Formation energy, volume per atom and density of crystals of space group Cm

The table below lists the formation energy, volume per atom and density of 19 crystals of space group Cm, calculated with PBEsol in VASP 6.6.1.

| crystal | formation energy (eV/atom) | volume per atom (Å³) | density (g/cm³) |
|---|---|---|---|
| NbVWO8 | −2.41 | 13.3 | 5.182 |
| Zn3AlGa2In3O12 | −1.87 | 11.5 | 6.156 |
| ZrHfSN2 | −1.76 | 13.8 | 7.949 |
| HfTiCN | −1.47 | 10.8 | 9.742 |
| Zn2HgO3 | −1.02 | 13.4 | 7.813 |
| Sc2GaInN4 | −0.99 | 11.1 | 6.153 |
| Ta2Nb2AsP3 | −0.96 | 15.9 | 9.343 |
| TaNb2AsP2 | −0.95 | 16.0 | 8.690 |
| MgCd2Hg3O6 | −0.90 | 16.1 | 8.136 |
| Ta3AsP2 | −0.88 | 16.0 | 11.763 |
| Mg2ZrGeN4 | −0.63 | 15.2 | 3.662 |
| AlGa5P6 | −0.43 | 20.1 | 3.857 |
| Al3InAs4 | −0.36 | 24.1 | 4.264 |
| ZnCdHg4Se6 | −0.33 | 27.7 | 7.275 |
| NbVWSe8 | −0.17 | 29.4 | 4.930 |
| Cu2TeS | −0.10 | 20.1 | 5.920 |
| GaIn4BAs6 | −0.05 | 24.5 | 5.585 |
| Si8Sn3C | 0.15 | 21.0 | 3.903 |
| SiSn2C | 0.55 | 21.3 | 5.397 |

The volume per atom and the formation energy move largely in step, and a higher formation energy is found mostly among the crystals whose volume per atom is larger. Compare ZnCdHg4Se6 with Si8Sn3C. The former has the larger volume per atom, 27.7 Å³ against 21.0 Å³, but its formation energy is lower, −0.33 eV/atom against 0.15 eV/atom. NbVWSe8 is also an exception when set beside SiSn2C, because its volume per atom of 29.4 Å³ is larger than the 21.3 Å³ of SiSn2C while its formation energy of −0.17 eV/atom is lower than the 0.55 eV/atom of SiSn2C. Although NbVWO8 and Zn2HgO3 are almost equal in volume per atom (13.3 Å³ and 13.4 Å³), they differ markedly in formation energy (−2.41 eV/atom and −1.02 eV/atom).